# Comparing Fermi velocity and density of states near the Fermi level across crystals that contain copper

This table lists the Fermi velocity and density of states near the Fermi level of 14 crystals that contain copper. The values were calculated with r2SCAN in GPAW. The mean atomic mass column was not calculated. It comes from the formula of each crystal.

| crystal | structure | mean atomic mass (u) | mean Fermi velocity (×10⁵ m/s) | DOS within 0.2 eV of the Fermi level (states/eV per atom) |
|---|---|---|---|---|
| AlCu2Ag | F-43m | 65.5 | 12.920 | 0.254 |
| CuAg | P4/nmm | 85.7 | 11.312 | 0.270 |
| InCu | Imma | 89.2 | 10.851 | 0.267 |
| Cu3Ag | C2/m | 74.6 | 10.701 | 0.280 |
| AlCuAg2 | Cm | 76.6 | 10.693 | 0.257 |
| Cu2Pb | I4/mmm | 111.4 | 9.581 | 0.395 |
| NbAlCuRu | Pmmm | 71.1 | 5.537 | 0.447 |
| Cu3Ir | Cmmm | 95.7 | 5.450 | 0.530 |
| ScCu | CsCl type | 54.3 | 5.420 | 0.635 |
| CoCuW2 | P4/mmm | 122.5 | 3.752 | 0.801 |
| TaCu | P4/nmm | 122.2 | 3.282 | 0.885 |
| TiCu | WC type | 55.7 | 2.915 | 1.119 |
| AlCoCu | half-Heusler | 49.8 | 2.615 | 1.235 |
| Hf3Cu | Cu3Au type | 149.8 | 2.300 | 1.339 |

The density of states near the Fermi level ranges from 0.254 states/eV per atom for AlCu2Ag to 1.339 states/eV per atom for Hf3Cu. The Fermi velocity and the density of states near the Fermi level seem to move in opposite directions. There may be exceptions to this. The trend does not hold for CuAg and AlCuAg2. CuAg has a Fermi velocity of 11.312 ×10⁵ m/s, while AlCuAg2 has 10.693 ×10⁵ m/s. However, CuAg has a density of states near the Fermi level of 0.270 states/eV per atom, which is higher than the 0.257 states/eV per atom of AlCuAg2. Of the crystals in the table, 4 contain silver. Their mean density of states near the Fermi level is 0.265 states/eV per atom. The mean density of states near the Fermi level of all others is 0.765 states/eV per atom.